# Computed density, entropy at 298 K and basal-plane lattice thermal conductivity at 300 K across crystals of space group P-3m1

For 14 crystals of space group P-3m1, the table gives density, entropy at 298 K and basal-plane lattice thermal conductivity at 300 K. The values come from PET-OMAD-S calculations that I run in UPET 0.3.1.

```
crystal	density (g/cm³)	entropy at 298 K (J/(K·mol of atoms))	basal-plane lattice thermal conductivity at 300 K (W/(m K))
Y2O3	5.7	21.2	5
Sc2InN3	5.9	18.7	12
K2PtC2	4.2	33.7	2
SrZn2N2	6.2	24.9	8
Cs2PtC2	5.7	41.2	1
Sc2GaN3	5.3	17.4	11
SrMg2As2	3.9	33.0	6
CaZn2P2	4.2	30.0	6
SrZn2P2	4.7	31.8	9
CaCd2P2	5.0	34.9	3
K2PdC2	3.0	33.9	2
SrMg2Sb2	4.3	38.1	6
Rb2PtC2	5.1	38.0	1
CaCd2As2	5.9	40.3	2
```

As a rule, though not a strict one, a crystal with a higher entropy at 298 K has a lower basal-plane lattice thermal conductivity at 300 K. Against this tendency, SrMg2Sb2 has a higher entropy at 298 K than K2PtC2 (38.1 J/(K·mol of atoms) against 33.7 J/(K·mol of atoms)) and yet a higher basal-plane lattice thermal conductivity at 300 K (6 W/(m K) against 2 W/(m K)). The mean entropy at 298 K is 20.3 J/(K·mol of atoms) among the crystals that contain nitrogen (there are 3) and 34.2 J/(K·mol of atoms) among the others.